We calculated the mean nearest-neighbour distance and density of 13 crystals of the NiAs type with HISS, using the unnamed plane-wave code. The results are given in the table.

| crystal | mean nearest-neighbour distance (Å) | density (g/cm³) |
|---|---|---|
| TaN | 2.20 | 15.6 |
| AuSn | 2.83 | 11.5 |
| HfS | 2.60 | 10.4 |
| NbTe | 2.78 | 8.7 |
| NiTe | 2.63 | 8.7 |
| NbN | 2.19 | 8.6 |
| NbS | 2.50 | 6.8 |
| TiSn | 2.80 | 6.3 |
| TiGe | 2.60 | 5.7 |
| BeSe | 2.44 | 5.0 |
| MgTe | 2.97 | 4.8 |
| TiS | 2.45 | 4.6 |
| TiSi | 2.64 | 4.4 |

No clear relation between the mean nearest-neighbour distance and the density is apparent in these data. At 2.97 Å, the mean nearest-neighbour distance of MgTe is the largest in the set. The mean nearest-neighbour distance of NbN is the smallest, at 2.19 Å.